Table 1 lists the outward shift of the neighbours and gap between filled and empty levels of 11 point defects in crystals that contain selenium, calculated at the LDA level with CP2K 2026.2.

```
crystal      crystal structure                                                       defect  mean outward shift of neighbours (Å)  gap between filled and empty levels (eV)
Zn3Cd3SeS5                P3m1            Zn-on-Cd antisite (site 3 of 3), cell of 36 atoms                                 -0.17                                      0.46
Bi2Sb2Te5Se                 Pm  Bi-on-Sb antisite (next to 1 Se and 5 Te), cell of 30 atoms                                  0.05                                      0.16
ZnCd2SeS2                I-4m2                                 Se vacancy, cell of 29 atoms                                 -0.54                                      1.12
Pb2SeS                    R-3m                           Se-on-S antisite, cell of 28 atoms                                  0.05                                      0.02
Mo4Te3Se2S3                 Cm    Mo vacancy (next to 2 S, 2 Se and 2 Te), cell of 23 atoms                                 -0.03                                      0.00
GeSeS                        –                    S-on-Se antisite, sheet, cell of 36 atoms                                 -0.02                                      0.05
Ge4Se3S                      –   Ge vacancy (next to 2 S and 3 Se), sheet, cell of 31 atoms                                  0.08                                      0.00
Ga4TeSeS2                 P3m1                          Ga-on-Te antisite, cell of 32 atoms                                 -0.27                                      0.00
Ge3TeSeS                  P3m1                           Ge-on-S antisite, cell of 24 atoms                                 -0.04                                      0.00
Sb2TeSeS                   R3m                           Te-on-S antisite, cell of 35 atoms                                  0.14                                      0.31
Pb4SeS3                  Pm-3m                           Se-on-S antisite, cell of 32 atoms                                  0.04                                      0.07
```

At 0.14 Å, the outward shift of the neighbours of the Te-on-S antisite in Sb2TeSeS is the largest in the table. That of the Se vacancy in ZnCd2SeS2, -0.54 Å, is the smallest. Within this set, the gap between filled and empty levels shows no evident dependence on the outward shift of the neighbours.